The table below lists the formation energy and band gap of 10 crystals that contain lutetium, calculated with PBE in VASP. The calculations do not establish that all of these crystals can be made, and a few of them exist only on paper.

| crystal | structure | formation energy (eV/atom) | band gap (eV) |
|---|---|---|---|
| LuInPt | P-62m | −0.949 | 0.0 |
| LuTa2BiSe8 | Cm | −0.665 | 0.5 |
| LuYSe2F2 | R-3m | −2.847 | 1.9 |
| Lu4Sb3P | Pm-3m | −1.074 | 0.0 |
| LaLuO3 | I4/mcm | −3.467 | 3.0 |
| KLuTeS | R3m | −1.570 | 1.3 |
| LuTaO4 | R-3m | −3.084 | 2.6 |
| Sr2LuIn | Heusler | −0.005 | 0.0 |
| LuScBi2O6 | P3m1 | −2.221 | 1.7 |
| LuNbTe2 | P-3m1 | −0.592 | 0.0 |

Of all entries, Sr2LuIn has the highest formation energy (−0.005 eV/atom), while LaLuO3 has the lowest (−3.467 eV/atom). In most cases, the crystal with the higher formation energy has the smaller band gap. An example that does not fit is LuTa2BiSe8, whose formation energy (−0.665 eV/atom) is higher than that of Lu4Sb3P (−1.074 eV/atom), although its band gap (0.5 eV) is larger than that of Lu4Sb3P (0.0 eV). If we take only the 3 crystals that contain oxygen, the mean formation energy is −2.924 eV/atom, compared with −1.100 eV/atom for the remaining ones.